I used GPAW with PBE to calculate the minimum direct gap and mean nearest-neighbour distance of 11 films that contain zinc. The table collects the results.

| crystal | crystal structure | film | minimum direct gap (eV) | mean nearest-neighbour distance (Å) |
|---|---|---|---|---|
| ZnSe2(110) | Pa-3 | 9.0 Å | 0.932 | 2.4489 |
| ZnSiN2(11-20) | R-3m | 5.7 Å | 1.082 | 1.8416 |
| Zn3TeSe2(110) | – | 12 Å, Te at the surface | 1.351 | 2.4667 |
| ZnHgS2(11-20) | R3m | 6.0 Å | 1.535 | 2.3529 |
| ZnPbSeS(10-10) | P6_3mc | 3.4 Å | 1.693 | 2.4695 |
| ZnCdSe2(11-20) | P3m1 | 8.4 Å | 1.720 | 2.4862 |
| Zn3Te2Se(11-20) | P3m1 | 6.4 Å | 1.768 | 2.5290 |
| ZnSe(110) | zinc blende | 6.0 Å | 1.915 | 2.4299 |
| ZnS(10-10) | P6_3mc | 6.7 Å | 2.116 | 2.2595 |
| ZnTe(110) | zinc blende | 4.4 Å | 2.358 | 2.5890 |
| ZnF2(110) | rutile | 6.8 Å | 3.373 | 1.9910 |

Sorting the crystals by minimum direct gap does not bring their mean nearest-neighbour distance into any recognisable order. In this table the largest minimum direct gap belongs to ZnF2(110), with 3.373 eV, and the smallest minimum direct gap to ZnSe2(110), with 0.932 eV.